Here we look at 7 crystals of three elements. Their formation energy, mean nearest-neighbour distance and maximum atomic spin moment were calculated with PBE, using VASP 6.6.1, and are collected in the table.

| crystal | structure | formation energy (eV/atom) | mean nearest-neighbour distance (Å) | max. spin moment of an atom (μB) |
|---|---|---|---|---|
| VCoSi | Pnma | -0.60 | 2.334 | 0.0 |
| Al3Co2Ni | P-3m1 | -0.60 | 2.476 | 0.5 |
| GdGaO3 | R-3c | -2.62 | 2.051 | 6.8 |
| MnFePd6 | P4/mmm | -0.17 | 2.743 | 3.9 |
| Ta3Mn3Sb2 | Pmm2 | 0.11 | 2.603 | 2.4 |
| Nb2CoRu | P4/mmm | -0.14 | 2.687 | 1.3 |
| MnAl2Fe | P4/mmm | -0.28 | 2.526 | 2.2 |

Crystals with a larger mean nearest-neighbour distance mostly have a higher formation energy as well. A case that runs against it is MnFePd6, whose mean nearest-neighbour distance of 2.743 Å exceeds the 2.603 Å of Ta3Mn3Sb2, while its formation energy of -0.17 eV/atom is lower than the value for Ta3Mn3Sb2, 0.11 eV/atom. The highest formation energy in the table is that of Ta3Mn3Sb2, at 0.11 eV/atom. At the other end stands GdGaO3, with -2.62 eV/atom.